### Surface energy, work function and density of states near the Fermi level of films that contain lead

The following table gives calculated values of surface energy, work function and density of states near the Fermi level for 7 films that contain lead. All calculations used PBEsol and were run in Quantum ESPRESSO.

\begin{tabular}{lrrrrr}
\hline
crystal & crystal structure & film & surface energy (J/m²) & work function (eV) & DOS within 0.2 eV of the Fermi level (states/eV per atom) \\
\hline
YGaPb(10-10) & P-62m & 19.9 Å & 0.85 & 3.505 & 0.590 \\
Sc4CdPb(11-20) & P-6m2 & 5.0 Å & 1.14 & 3.577 & 1.886 \\
RhPbBi(010) & Ima2 & 13.4 Å & 0.57 & 3.944 & 0.566 \\
SnPb(100) & Pmma & 9.5 Å & 0.46 & 4.081 & 0.561 \\
Zr4AlPb(11-20) & P-6m2 & 7.5 Å & 1.58 & 4.206 & 1.087 \\
Fe2RuPb(110) & Heusler & 6.5 Å & 1.10 & 4.394 & 1.104 \\
ZnPdRuPb(110) & P4mm & 6.8 Å & 1.02 & 4.451 & 0.750 \\
\hline
\end{tabular}

The density of states near the Fermi level ranges from 0.561 states/eV per atom for SnPb(100) to 1.886 states/eV per atom for Sc4CdPb(11-20). Crystals with a higher density of states near the Fermi level tend to have a higher surface energy as well. Compare Sc4CdPb(11-20) and Zr4AlPb(11-20): the density of states near the Fermi level is 1.886 states/eV per atom for Sc4CdPb(11-20) and 1.087 states/eV per atom for Zr4AlPb(11-20), so Sc4CdPb(11-20) has the higher density of states near the Fermi level. Its surface energy, however, is lower: 1.14 J/m² against 1.58 J/m². With density of states near the Fermi level values of 1.087 states/eV per atom and 1.104 states/eV per atom, Zr4AlPb(11-20) and Fe2RuPb(110) are almost equal in this respect. Their surface energies, 1.58 J/m² and 1.10 J/m², differ clearly.